Calculated band gap and effective electron mass of crystals of four elements

The band gap and effective electron mass shown here for 18 crystals of four elements are calculated values. CP2K was used, with PBE+D3 as the method. The crystal structures had been relaxed with PBEsol before these calculations. The mean atomic mass is not a calculated result but follows from the formula. Band gaps calculated with PBE+D3 are usually smaller than measured ones. Not all of these crystals are necessarily possible to make. Calculations of this kind cannot show this, and some of the crystals exist only on paper.

\begin{tabular}{lrrrr}
\hline
crystal & structure & band gap (eV) & mean atomic mass (u) & electron mass (mₑ) \\
\hline
LaAl2BiO6 & R3 & 3.01 & 49.78 & 0.34 \\
Rb2LuAgI6 & Fm-3m & 2.18 & 121.52 & 0.22 \\
Na2LuAgI6 & Fm-3m & 2.03 & 109.02 & 0.38 \\
BaSrLi2H6 & P4/mmm & 1.96 & 24.49 & 0.38 \\
Al3GaIn2N6 & Cm & 1.68 & 38.70 & 0.21 \\
Cs3KPb2O6 & Pm & 1.65 & 79.02 & 0.45 \\
Cs2Pb2Br3Cl3 & P-4m2 & 1.58 & 102.63 & 0.22 \\
CsKPbO3 & P2\_1/m & 1.54 & 71.20 & 0.45 \\
Cs6CuAuO2 & P-6m2 & 1.53 & 109.00 & 0.47 \\
CsK3Pb2O6 & Pm & 1.50 & 63.38 & 0.45 \\
Ag5PS4Cl2 & Amm2 & 1.40 & 64.12 & 0.23 \\
CsKPb2Br6 & P4/mmm & 1.39 & 106.58 & 0.19 \\
KLaSn2O6 & P4/mmm & 1.29 & 51.14 & 0.19 \\
Al2InCu3O6 & C2/m & 1.23 & 37.95 & 0.60 \\
Al2GaInN4 & P4/mmm & 1.13 & 36.82 & 0.27 \\
Mg2ZnCdO4 & Cm & 0.78 & 36.30 & 0.21 \\
CsAgPb2Br6 & P4/mmm & 0.74 & 113.46 & 0.53 \\
Zn2Cd2TeSe3 & Cm & 0.38 & 90.01 & 0.07 \\
\hline
\end{tabular}

The largest effective electron mass in the table is found for Al2InCu3O6 (0.60 mₑ), the smallest for Zn2Cd2TeSe3 (0.07 mₑ). When the effective electron mass and the band gap are compared across the table, no consistent relation is found.